The table lists the elastic constant C13 and minimum direct gap of 15 crystals of space group R3m, which we calculate with PBEsol in VASP.

\begin{tabular}{lrr}
\hline
crystal & C13 (GPa) & minimum direct gap (eV) \\
\hline
Tl3SbTe3 & 22.5 & 0.2 \\
AlGa3Sb4 & 26.5 & 0.2 \\
MgZnCd3Te5 & 28.0 & 0.8 \\
Al4Sb3As & 31.3 & 0.4 \\
Al3GaSbAs3 & 34.2 & 0.2 \\
AlBSbAs & 37.0 & 1.1 \\
In4CdP4Se & 37.9 & 0.4 \\
Al5As4P & 39.7 & 2.0 \\
Al3GaInP5 & 44.0 & 1.3 \\
ZnCd3SeS3 & 44.5 & 1.0 \\
Zn3BeSeS3 & 47.1 & 1.8 \\
AlCdPS & 47.3 & 1.8 \\
AlBPN & 59.9 & 1.6 \\
KNbO3 & 73.4 & 3.0 \\
YScAl2N4 & 93.4 & 1.2 \\
\hline
\end{tabular}

Crystals with a larger minimum direct gap mostly have a higher elastic constant C13 as well. Al5As4P and YScAl2N4 run against this tendency: Al5As4P has the larger minimum direct gap of the two (2.0 eV against 1.2 eV), yet its elastic constant C13, 39.7 GPa, is lower than that of YScAl2N4, 93.4 GPa. Splitting the table, we find a mean minimum direct gap of 0.4 eV for the 5 crystals that contain antimony and of 1.5 eV for all others.